Crystals of four elements: minimum direct gaps

The numbers below are calculated, not measured: minimum direct gaps for 16 crystals of four elements, obtained with PBEsol in FLEUR. The mean atomic mass column needs no calculation at all, since the formula fixes it.

\begin{tabular}{lrrr}
\hline
crystal & structure & minimum direct gap (eV) & mean atomic mass (u) \\
\hline
HgPb3Te3Se & R3m & 0.575 & 160.50 \\
KLiMgTe2 & I-4m2 & 2.308 & 65.11 \\
HfSiSn2O8 & Cmm2 & 1.990 & 47.67 \\
Li2TaNbO6 & I4mm & 1.975 & 38.37 \\
TaCu3Te2Se2 & Cmm2 & 1.605 & 98.09 \\
YSc2Al2N5 & R-3m & 1.334 & 30.28 \\
MgZnAl4Te8 & F-43m & 0.824 & 87.03 \\
Mg4ZnSnO6 & P2/m & 1.334 & 31.44 \\
YSc2AlN4 & I4/mmm & 0.286 & 32.73 \\
Ba3Zr2HfO9 & Cmmm & 3.415 & 61.13 \\
Sc3AlInN5 & I4mm & 0.293 & 34.67 \\
Li2WSnO6 & P4/m & 2.514 & 41.24 \\
ZnBeTeSe & R3m & 1.426 & 70.24 \\
ScAl2InN4 & P-42m & 2.601 & 33.72 \\
BaSr2Ti3O9 & P-3m1 & 2.062 & 40.01 \\
ScAlCu2O4 & C2/m & 2.038 & 32.88 \\
\hline
\end{tabular}

Of all the entries, YSc2AlN4 has the smallest minimum direct gap (0.286 eV), while Ba3Zr2HfO9 has the largest (3.415 eV). For these crystals, knowing the mean atomic mass doesn't tell you much about the minimum direct gap. The mean atomic mass hardly separates YSc2AlN4 (32.73 u) from ScAlCu2O4 (32.88 u), but the minimum direct gap does: 0.286 eV for the first and 2.038 eV for the second.